## Fermi velocity and density of states near the Fermi level of crystals that contain gold

Here we list Fermi velocity and density of states near the Fermi level for 11 crystals that contain gold. The calculations used revPBE and were run in FLEUR MaX-R8.1. The structures used here come from an earlier relaxation with PBEsol. The column for mean atomic mass is taken from the formula. No calculation was needed for it.

| crystal | structure | mean Fermi velocity (×10⁵ m/s) | DOS within 0.2 eV of the Fermi level (states/eV per atom) | mean atomic mass (u) |
|---|---|---|---|---|
| AgAu2Pt | F-43m | 9.158 | 0.3 | 174.22 |
| ZnAu3 | Cu3Au type | 9.909 | 0.3 | 164.07 |
| CdAu | CsCl type | 15.362 | 0.2 | 154.69 |
| MnAu2 | I4/mmm | 8.259 | 0.3 | 149.63 |
| GaAgAu2 | F-43m | 9.190 | 0.4 | 142.88 |
| AlAu2 | I4/mmm | 11.645 | 0.2 | 140.31 |
| ZnAu | CsCl type | 15.251 | 0.2 | 131.18 |
| Ga2Au | antifluorite | 11.185 | 0.3 | 112.14 |
| Zn2Au | antifluorite | 11.443 | 0.4 | 109.24 |
| Zn2Au | I4/mmm | 11.964 | 0.3 | 109.24 |
| FeCoAuPd | Pmmm | 3.238 | 0.8 | 104.54 |

Crystals with a higher density of states near the Fermi level mostly have a lower Fermi velocity. There are exceptions. One exception is Zn2Au (antifluorite). It has a higher density of states near the Fermi level than AgAu2Pt (0.4 states/eV per atom against 0.3 states/eV per atom), but its Fermi velocity is higher (11.443 ×10⁵ m/s against 9.158 ×10⁵ m/s). Among these crystals, the Fermi velocity of CdAu is highest, at 15.362 ×10⁵ m/s. The Fermi velocity of FeCoAuPd is lowest, at 3.238 ×10⁵ m/s.